## Computed volume per atom and density of selected crystals of space group P31m

This section collects volume per atom and density for 12 crystals of space group P31m. All values are my own PET-OMAD-S+D3(BJ) results from UPET 0.3.1.

| crystal | volume per atom (Å³) | density (g/cm³) |
|---|---|---|
| Hg6Te3SeS2 | 29.36 | 8.151 |
| Zn3CdHg2Te3Se3 | 27.19 | 6.766 |
| Zn3Cd2HgTe3Se3 | 27.13 | 6.332 |
| In6SbAs2P3 | 26.86 | 5.426 |
| AlGa3In2As6 | 23.75 | 5.334 |
| Al2Ga3InAs6 | 22.91 | 4.999 |
| Ge5SnC6 | 12.28 | 6.241 |
| Si5PbC6 | 11.17 | 5.199 |
| AlGa5N6 | 11.04 | 5.764 |
| ZrSi5C6 | 10.97 | 3.832 |
| Si5SnC6 | 10.94 | 4.190 |
| Si5GeC6 | 10.41 | 3.789 |

On the whole, the density rises with the volume per atom, though not for every pair. The tendency does not hold for Al2Ga3InAs6 and AlGa5N6. Although Al2Ga3InAs6 has the larger volume per atom, 22.91 Å³ compared with 11.04 Å³, its density of 4.999 g/cm³ is lower than the 5.764 g/cm³ of AlGa5N6.

To get a density in g/cm³, I take the mean atomic mass in u, divide it by the volume per atom in Å³, and multiply by 1.6605. Among the 3 entries that contain selenium, the density averages 7.083 g/cm³. The remaining crystals average 4.975 g/cm³. Although the volume per atom of AlGa5N6 (11.04 Å³) is close to that of ZrSi5C6 (10.97 Å³), their values of density, 5.764 g/cm³ and 3.832 g/cm³, are well separated. Hg6Te3SeS2 has the highest density in the table, at 8.151 g/cm³, and Si5GeC6 the lowest, at 3.789 g/cm³.